**Calculated volume per atom and bulk modulus for crystals of four elements**

Let us work through a set of 9 crystals of four elements. Their volume per atom and bulk modulus were calculated with UPET 0.3.1 at the PET-OMat-S level and are listed below.

| crystal | volume per atom (Å³) | bulk modulus (GPa) |
|---|---|---|
| AlIn2SbAs4 (P3m1) | 29.2 | 44 |
| KCrSeS (R3m) | 22.3 | 49 |
| Al2GaSbAs2 (I-4m2) | 25.8 | 57 |
| Mg3Zn3In4N8 (C2) | 14.2 | 64 |
| In3Ni6CuAg2 (P-6m2) | 16.2 | 108 |
| ZrSi3Ge2C2 (Pm) | 15.4 | 115 |
| Nd2Fe3Ru3Si4 (P2/m) | 15.6 | 143 |
| LuMnCoO4 (R3m) | 12.4 | 150 |
| ZnAl6SiN8 (Pm) | 10.6 | 189 |

- Reading down the bulk modulus column, ZnAl6SiN8 has the highest value at 189 GPa, and AlIn2SbAs4 has the lowest at 44 GPa.
- In most rows, the volume per atom is smaller when the bulk modulus is higher. This is a tendency rather than a strict rule.
- A departure from this is found for Nd2Fe3Ru3Si4 and Mg3Zn3In4N8. Although the bulk modulus of Nd2Fe3Ru3Si4 is higher (143 GPa versus 64 GPa), its volume per atom is larger (15.6 Å³ versus 14.2 Å³).
- Among the crystals, 3 contain silicon. Their bulk modulus averages 149 GPa, and that of the other crystals averages 79 GPa.